**A table of effective hole mass, effective electron mass and minimum direct gap for crystals of four elements**

We calculated the effective hole mass, effective electron mass and minimum direct gap of 10 crystals of four elements with vdW-DF2, using SIESTA 5.4.2, and collected the results in the table. The structures used here come from an earlier relaxation with r2SCAN, a different method. The mean atomic mass column needs no calculation of the crystal. The formula fixes it.

```
crystal	structure	hole mass (mₑ)	mean atomic mass (u)	electron mass (mₑ)	minimum direct gap (eV)
K2NbSbO6	Amm2	1.351	39	0.3	1.481
Sc2TaNbO8	I-4	1.780	41	2.5	3.646
Sc3Al2GaN6	Pmm2	0.467	29	0.4	1.003
Ba3ZrSn2O9	P4/mmm	1.443	59	0.2	1.656
Zn2CdTe2Se	Cm	0.152	96	0.1	0.592
MgZnCd4S6	P3m1	0.476	61	0.2	1.449
La2TaNbO8	P2	1.991	57	2.3	3.659
Mg3Zn4CdO8	Pm	0.837	36	0.3	1.715
Y2TaNbO8	P2	1.868	48	3.7	3.742
Lu2TaNbO8	P2	1.814	63	4.3	3.623
```

Y2TaNbO8 has the largest minimum direct gap, 3.742 eV, and Zn2CdTe2Se the smallest, 0.592 eV. Crystals with a larger effective hole mass mostly have a larger minimum direct gap as well. One pair that goes against it is K2NbSbO6 (effective hole mass 1.351 mₑ, minimum direct gap 1.481 eV) and Mg3Zn4CdO8 (effective hole mass 0.837 mₑ, minimum direct gap 1.715 eV). K2NbSbO6 has the larger effective hole mass, yet its minimum direct gap is smaller.